Table 1 gives calculated values of electron affinity, ionisation energy and minimum direct gap for 10 films that contain tin. The calculations used PBEsol and were run in GPAW 26.7.0. All calculations start from structures that had been relaxed with PBE.

| crystal | crystal structure | film | electron affinity (eV) | ionisation energy (eV) | minimum direct gap (eV) |
|---|---|---|---|---|---|
| SrSnN2(100) | P4/nmm | 8.0 Å | 3.60 | 3.76 | 0.207 |
| GeSn2C(11-20) | R3m | 7.9 Å | 4.01 | 4.16 | 0.307 |
| CdSnSb2(11-20) | R3m | 4.7 Å | 4.12 | 4.86 | 0.750 |
| GeSn2Te2Se(11-20) | P3m1 | 8.7 Å | 3.92 | 4.69 | 0.842 |
| SnPbSe2(100) | P4/nmm | 8.7 Å | 3.57 | 4.38 | 0.850 |
| CdSnTe3(11-20) | R3m | 8.8 Å | 4.03 | 4.74 | 0.895 |
| Si5Sn(11-20) | P3m1 | 8.0 Å, H-capped | 3.57 | 4.68 | 1.109 |
| Si2GeSn(11-20) | P3m1 | 8.2 Å, H-capped | 3.42 | 4.66 | 1.421 |
| Rb2SnBr6(111) | Fm-3m | 6.4 Å | 4.68 | 6.35 | 1.667 |
| HfSnO4(010) | P2_1/m | 3.5 Å | 5.05 | 7.83 | 2.776 |

Crystals with a larger electron affinity tend to have a higher ionisation energy. One exception concerns SrSnN2(100) and Si2GeSn(11-20). Of the two, SrSnN2(100) has the larger electron affinity, at 3.60 eV compared with 3.42 eV. Its ionisation energy of 3.76 eV is nevertheless lower than the 4.66 eV found for Si2GeSn(11-20). The electron affinity ranges from 3.42 eV for Si2GeSn(11-20) to 5.05 eV for HfSnO4(010).